We have now completed HSE06 calculations in the unnamed code for 6 zirconium-doped crystals that contain nitrogen, and the table below gives the resulting distance to the site's neighbours, change in volume per atom and density of states near the Fermi level for each of them.

| crystal | crystal structure | defect | mean distance to neighbours (Å) | change in volume (%) | DOS within 0.4 eV of the Fermi level (states/eV per atom) |
|---|---|---|---|---|---|
| HfN | rock salt | Zr-doped, cell of 54 atoms | 2.294 | 0.107 | 0.2 |
| Hf5N4 | R-3m | Zr-doped, cell of 36 atoms | 2.289 | 0.140 | 0.4 |
| Hf2InN | P6_3/mmc | Zr-doped, cell of 32 atoms | 2.279 | 0.199 | 0.3 |
| MoN | P6_3mc | Zr-doped, cell of 32 atoms | 2.225 | 1.342 | 0.3 |
| Ti2N | I4_1/amd | Zr-doped, cell of 30 atoms | 2.180 | 1.598 | 0.3 |
| Ti2InN | P6_3/mmc | Zr-doped, cell of 32 atoms | 2.212 | 1.687 | 0.4 |

Among these crystals, Zr-doped HfN has the largest distance to the site's neighbours, at 2.294 Å, while Zr-doped Ti2N has the smallest, at 2.180 Å. There is a general tendency for the distance to the site's neighbours to be smaller where the change in volume per atom is larger, even if not every crystal follows it.

Against this trend, Zr-doped Ti2InN combines a larger change in volume per atom than Zr-doped Ti2N (1.687 % versus 1.598 %) with a distance to the site's neighbours that is larger (2.212 Å versus 2.180 Å). The 3 crystals that contain hafnium have a mean distance to the site's neighbours of 2.287 Å, against 2.206 Å for the remaining ones.